# The formation energy, density and transverse speed of sound of crystals of space group I-4m2

For this report I calculated the formation energy, density and transverse speed of sound of 7 crystals of space group I-4m2, using r2SCAN in VASP, and the results are gathered in the table below.

```
crystal,formation energy (eV/atom),density (g/cm³),transverse speed of sound (km/s)
Si2Sn,0.15,3.933,3.519
In2BAsP2,-0.01,4.930,2.811
In3As2P,-0.38,5.278,2.414
Ga2BAsP2,-0.24,4.444,3.894
Al2BAsP2,-0.35,3.087,4.455
Al2CuPSe2,-0.75,4.000,3.018
ScAl2N3,-1.65,3.334,4.806
```

The transverse speed of sound ranges from 2.414 km/s for In3As2P up to 4.806 km/s for ScAl2N3. The data suggest that the transverse speed of sound tends to decrease as the density increases, even if not every crystal follows this.

Ga2BAsP2 and Si2Sn are a case where the tendency fails, since Ga2BAsP2 has the higher density (4.444 g/cm³ compared with 3.933 g/cm³) but a transverse speed of sound that is higher (3.894 km/s compared with 3.519 km/s). If the table is split into the 3 crystals that contain aluminium and the remainder, the mean transverse speed of sound is 4.093 km/s for the first group and 3.159 km/s for the second.